Here we have 7 crystals that contain silicon, and for each one the table lists the volume per atom, density and density of states near the Fermi level, which we calculated with PBEsol in the unnamed code.

| crystal | volume per atom (Å³) | density (g/cm³) | DOS within 0.2 eV of the Fermi level (states/eV per atom) |
|---|---|---|---|
| WMoSi (half-Heusler) | 17.306 | 9.85 | 0.73 |
| Si3C (P2_1/m) | 15.042 | 2.66 | 0.17 |
| ThRhSi3 (I4mm) | 17.205 | 8.09 | 0.36 |
| Ni4SiGe3 (Pm) | 12.785 | 7.80 | 0.27 |
| YAgSi (P-62m) | 19.290 | 6.45 | 0.16 |
| TaSi (rock salt) | 16.593 | 10.46 | 0.58 |
| SiGe (Iba2) | 19.266 | 4.34 | 0.18 |

Volume per atom and density of states near the Fermi level don't seem to be connected in any clear way for these crystals.